I calculated the Young's modulus and effective electron mass of 11 crystals of three elements with PBEsol, using VASP 6.6.1, and collected the results in the following table. The mean atomic mass followed from the formula and was therefore not one of the calculated results.

```
crystal,mean atomic mass (u),Young's modulus (GPa),electron mass (mₑ)
Mg4H3F5 (Imm2),16,108,0.637
BPC2 (P222_1),16,594,0.382
GaAl3N4 (P-43m),26,291,0.443
Sc2CS (P3m1),33,54,1.132
NbCuO3 (R-3c),41,122,0.506
GeSb2O6 (P-31m),46,130,0.467
SrWO4 (I4_1/a),56,84,2.925
Al2SbAs (F-43m),63,84,0.094
MgZn2Se3 (P3m1),65,59,0.118
CdPbF4 (P4/mmm),66,68,0.468
Ag3SCl (R3),78,39,0.235
```

When the crystals were compared, those with a higher mean atomic mass mostly had a lower Young's modulus. An exception to this was Al2SbAs: its mean atomic mass (63 u) was higher than that of Sc2CS (33 u), but its Young's modulus (84 GPa) was higher than that of Sc2CS (54 GPa). BPC2 came out with the highest Young's modulus, 594 GPa, and Ag3SCl with the lowest Young's modulus, 39 GPa.